**Calculated maximum gap near the Fermi level and maximum atomic spin moment for point defects in crystals that contain gallium**

The maximum gap near the Fermi level and maximum atomic spin moment of 11 point defects in crystals that contain gallium were computed in GPAW at the PBE level and are listed here. Before these calculations, all structures had been relaxed with PBEsol.

```
crystal    crystal structure                                                              defect  max. gap near the Fermi level (eV)  max. spin moment of an atom (μB)
AlGa2As3                Imm2                                        Al vacancy, cell of 29 atoms                               0.781                              0.10
Ga3InO6                   Cm                                                             16.7% N                               0.899                              0.29
GaAlN2                  P3m1          Ga-on-N antisite (next to 3 Al and 1 Ga), cell of 36 atoms                               1.313                              0.42
AlGa5N6                   Cm                          Ga vacancy (site 4 of 5), cell of 35 atoms                               1.692                              0.24
Ga3AlN4                 P3m1  Cd-doped, +3% biaxial strain in the (0001) plane, cell of 32 atoms                               1.727                              0.07
Ga2O3                   C2/m                          Ga vacancy (4-fold site), cell of 29 atoms                               2.086                              0.43
GaAl3N4                Pm-3m                                          Ti-doped, cell of 32 atoms                               2.752                              0.68
AlGaO3                    Cm                          Ga vacancy (4-fold site), cell of 29 atoms                               2.925                              0.45
Al5GaN6                 P31m                                                             5.56% C                               3.319                              0.17
Al3GaB2N6                 Cm                           B vacancy (site 2 of 2), cell of 35 atoms                               3.510                              0.17
Al3GaO6                   R3                                          Cd-doped, cell of 40 atoms                               4.152                              0.10
```

At 0.68 μB, the maximum atomic spin moment of Ti-doped GaAl3N4 is the largest in the set, and at 0.07 μB, that of Cd-doped Ga3AlN4 is the smallest. Sorting by the maximum gap near the Fermi level leaves the maximum atomic spin moment without a clear pattern.